We calculated mean nearest-neighbour distance and formation energy for 11 crystals of space group Pmmm with PBE, using VASP, and put the results in the table below.

```
crystal      mean nearest-neighbour distance (Å)  formation energy (eV/atom)
Hf2TiGeO8                                 1.9815                       −2.89
Cr3GeO8                                   1.9083                       −1.83
Sc2PBr2Cl                                 2.6207                       −1.40
Hf2TiMoSi4                                2.6083                       −0.35
Ta2NbVSi4                                 2.5543                       −0.26
CsKNa2Au4                                 3.1869                       −0.25
Ge2Sn2TeSe3                               2.9546                       −0.23
MgAl3B8                                   1.9532                       −0.10
Cu5Pt                                     2.5597                       −0.06
Ti5Nb                                     2.8795                        0.08
NaAg3H4                                   2.1076                        0.23
```

Between formation energy and mean nearest-neighbour distance there's no clear relation in this table. The largest mean nearest-neighbour distance in the table belongs to CsKNa2Au4, at 3.1869 Å, and the smallest to Cr3GeO8, at 1.9083 Å.